**Volume per atom and bulk modulus of crystals that contain tin**

Below are volume per atom and bulk modulus for 10 crystals that contain tin. These are calculated values, obtained with r2SCAN in the unnamed code.

```
crystal              volume per atom (Å³)  bulk modulus (GPa)
GeSn2Te2Se2 (C2/m)                  28.34                46.4
Lu5Sn3 (P6_3/mcm)                   26.14                73.0
Si2Ge3Sn (Cmc2_1)                   23.43                73.5
Si6Ge5Sn (P31m)                     22.21                80.0
Ge3Sn2C (Imm2)                      22.17                70.6
CoIr2Sn3 (Cmmm)                     18.81               163.5
Ba3ZrSn2O9 (P4/mmm)                 14.36               159.9
SrSn2PbO6 (Fm-3m)                   13.46               168.9
Ca2TiSnO6 (Pmm2)                    12.51               132.7
GeSn3O8 (C2/m)                      11.35               214.5
```

The highest bulk modulus is found for GeSn3O8, with 214.5 GPa. The lowest is found for GeSn2Te2Se2, with 46.4 GPa. Where the bulk modulus is higher, the volume per atom is mostly smaller. The tendency does not hold for Si2Ge3Sn and Ge3Sn2C. Here Si2Ge3Sn has the higher bulk modulus, 73.5 GPa against 70.6 GPa, but a larger volume per atom, 23.43 Å³ against 22.17 Å³. Mean bulk modulus: 169.0 GPa for the 4 crystals that contain oxygen, 84.5 GPa for the rest.